This table gives lattice parameter a and density for 14 crystals of the NiAs type. They were computed in VASP 6.6.1 at the PBEsol level. Unlike the other columns, the mean atomic mass follows directly from each formula.

| crystal | a (Å) | density (g/cm³) | mean atomic mass (u) |
|---|---|---|---|
| WSb | 4.35 | 12.0 | 152.80 |
| MnBi | 4.23 | 10.1 | 131.96 |
| PtTe | 4.22 | 12.5 | 161.34 |
| HgTe | 4.17 | 9.9 | 164.09 |
| PdTe | 4.16 | 9.2 | 117.01 |
| LiI | 4.16 | 4.3 | 66.92 |
| IrPb | 4.13 | 16.0 | 199.71 |
| NiTe | 3.97 | 8.7 | 93.15 |
| LiBr | 3.79 | 3.7 | 43.42 |
| CuAu | 3.75 | 12.9 | 130.26 |
| ZrSe | 3.48 | 7.3 | 85.10 |
| TaAs | 3.34 | 12.5 | 127.94 |
| AlNi | 2.71 | 5.8 | 42.84 |
| NiCu | 2.47 | 9.4 | 61.12 |

At 4.35 Å, the lattice parameter a of WSb is the largest in the table. The smallest is that of NiCu, at 2.47 Å. Where the lattice parameter a is larger, the mean atomic mass is mostly higher too.

The tendency does not hold for LiI and CuAu. Although the lattice parameter a of LiI, 4.16 Å, is larger than that of CuAu, 3.75 Å, its mean atomic mass of 66.92 u is lower than the 130.26 u of CuAu. The same holds for MnBi and IrPb: although the lattice parameter a of MnBi is larger, at 4.23 Å against 4.13 Å for IrPb, the mean atomic mass of MnBi is lower, at 131.96 u against 199.71 u. Although their lattice parameters a are close (4.16 Å for LiI, 4.13 Å for IrPb), the mean atomic mass of LiI is 66.92 u and that of IrPb is 199.71 u.